Table of mean nearest-neighbour distances for crystals that contain indium

The table lists the mean nearest-neighbour distances of 18 crystals that contain indium, calculated with r2SCAN in VASP. Mean atomic masses are given by the formula of each crystal and are not calculated results.

\begin{tabular}{lrr}
\hline
crystal & mean nearest-neighbour distance (Å) & mean atomic mass (u) \\
\hline
In4Au3Sn2 (P3m1) & 2.858 & 143 \\
In4CuAu (I422) & 2.844 & 120 \\
GaIn7Sb8 (P-4m2) & 2.811 & 115 \\
AlIn4Sb5 (R3m) & 2.785 & 110 \\
AlIn2Sb2As (P3m1) & 2.646 & 96 \\
ZnIn2TeSe3 (Cm) & 2.540 & 94 \\
AlGa3InSb4As (Cm) & 2.603 & 91 \\
AlGa2InSb2As2 (Cm) & 2.535 & 84 \\
GaInSe3 (I4/mcm) & 2.597 & 84 \\
AlIn2BAs4 (Cm) & 2.327 & 71 \\
LaInN2 (P4/mmm) & 2.489 & 70 \\
In4PN3 (Pmm2) & 2.222 & 67 \\
In4PN3 (Pm) & 2.211 & 67 \\
BaLaInO4 (I4mm) & 2.224 & 65 \\
ZrAlInC (P-6m2) & 2.410 & 61 \\
LiIn (Fd-3m) & 2.948 & 61 \\
InB3As4 (P-43m) & 2.206 & 56 \\
YGa2InN4 (I-4) & 2.028 & 50 \\
\hline
\end{tabular}

- The mean atomic mass and the mean nearest-neighbour distance mostly rise together: crystals with a higher mean atomic mass usually show a larger mean nearest-neighbour distance.
- Compare ZnIn2TeSe3 and LiIn: the first has the higher mean atomic mass, 94 u against 61 u, but its mean nearest-neighbour distance is smaller, 2.540 Å against 2.948 Å.
- With 2.948 Å, LiIn has the largest mean nearest-neighbour distance of all, while the mean nearest-neighbour distance of YGa2InN4, 2.028 Å, is the smallest in the table.